Results for point defects in crystals that contain carbon: outward shift of the neighbours, defect formation energy and maximum shift of a host atom

The following table holds calculated outward shift of the neighbours, defect formation energy and maximum shift of a host atom for 17 point defects in crystals that contain carbon. The calculations used SevenNet-l3i5 and were run in SevenNet.

| crystal | crystal structure | defect | mean outward shift of neighbours (Å) | defect formation energy (eV) | max. shift of a host atom (Å) |
|---|---|---|---|---|---|
| Si9C | R3m | Si vacancy (site 8 of 9), cell of 39 atoms | -0.286 | 2.01 | 0.3 |
| Si3C2 | R-3m | C-on-Si antisite (next to 1 C), cell of 40 atoms | -0.258 | 1.20 | 0.4 |
| HfSiC2 | P3m1 | C-on-Si antisite (site 2 of 3), cell of 36 atoms | -0.256 | 4.83 | 0.4 |
| Si2C3 | R3m | C vacancy (site 1 of 6), cell of 39 atoms | -0.102 | 2.67 | 0.1 |
| SiC | P3m1 | C vacancy (site 3 of 5), cell of 39 atoms | -0.058 | 2.31 | 0.1 |
| HfMoCN | P3m1 | N-on-C antisite, cell of 36 atoms | -0.010 | -1.68 | 0.0 |
| TaWC2 | Pmm2 | W-on-Ta antisite, cell of 32 atoms | -0.010 | -0.13 | 0.0 |
| Ti3CN2 | Immm | N-on-C antisite, cell of 30 atoms | 0.004 | -1.68 | 0.0 |
| NbWCN | Pmm2 | N vacancy, cell of 31 atoms | 0.012 | 2.17 | 0.0 |
| TiV3Al2C2 | P3m1 | Al-on-V antisite (site 1 of 3), cell of 32 atoms | 0.039 | 1.32 | 0.0 |
| Si3GeSnC3 | P3m1 | C vacancy (next to 1 Si), cell of 31 atoms | 0.040 | -0.22 | 0.2 |
| Zr2Ti2CN3 | R3m | Zr-on-Ti antisite (next to 3 C and 3 N), cell of 32 atoms | 0.058 | 0.22 | 0.1 |
| ZrTi2C3 | P-3m1 | C vacancy (next to 3 Ti and 3 Zr), cell of 23 atoms | 0.083 | 0.56 | 0.1 |
| Zr6CN5 | P2/m | Zr vacancy (site 2 of 4), cell of 23 atoms | 0.115 | 3.88 | 0.1 |
| HfC | zinc blende | C vacancy, cell of 31 atoms | 0.130 | 1.23 | 0.1 |
| Si4SnC5 | Cm | Si vacancy (site 1 of 4), cell of 29 atoms | 0.233 | 7.04 | 0.3 |
| ZrSiC2 | R3m | Si vacancy, cell of 63 atoms | 0.508 | 5.17 | 0.6 |

Of the crystals in the table, the Si vacancy in ZrSiC2 has the largest outward shift of the neighbours, 0.508 Å, and the Si vacancy in Si9C the smallest outward shift of the neighbours, -0.286 Å. The defect formation energy does not follow the outward shift of the neighbours in any recognisable way within this table. The defects are neutral, and their energies refer to atoms exchanged with the pure elements.